# Table of density, longitudinal speed of sound and transverse speed of sound for crystals that contain oxygen

Below you'll find 7 crystals that contain oxygen with their density, longitudinal speed of sound and transverse speed of sound. These are calculated values. The method was MACE-MPA-0, run in MACE 0.3.16. Unlike the other columns, the mean atomic mass is fixed by the formula.

| crystal | density (g/cm³) | longitudinal speed of sound (km/s) | mean atomic mass (u) | transverse speed of sound (km/s) |
|---|---|---|---|---|
| Lu2Ge2O7 (Fd-3m) | 8.335 | 6.575 | 55.20 | 3.7 |
| TiSn3O8 (C222) | 5.444 | 6.178 | 44.33 | 3.0 |
| MgCdO2 (P4/mmm) | 5.840 | 6.169 | 42.18 | 3.3 |
| AlGa6InO12 (P1) | 5.570 | 6.132 | 37.61 | 3.1 |
| FeNiO2 (P4/mmm) | 5.937 | 6.993 | 36.63 | 3.4 |
| ZnSiO3 (C2/m) | 4.750 | 7.062 | 28.29 | 3.4 |
| TiO2 (C2/m) | 3.592 | 8.280 | 26.62 | 4.1 |

Crystals with a higher transverse speed of sound mostly have a higher longitudinal speed of sound as well. It is a tendency, not a strict rule. Lu2Ge2O7 is one case that doesn't fit. Its transverse speed of sound of 3.7 km/s is higher than the 3.4 km/s of ZnSiO3. Its longitudinal speed of sound of 6.575 km/s is lower than the 7.062 km/s of ZnSiO3. The longitudinal speed of sound ranges from 6.132 km/s for AlGa6InO12 to 8.280 km/s for TiO2.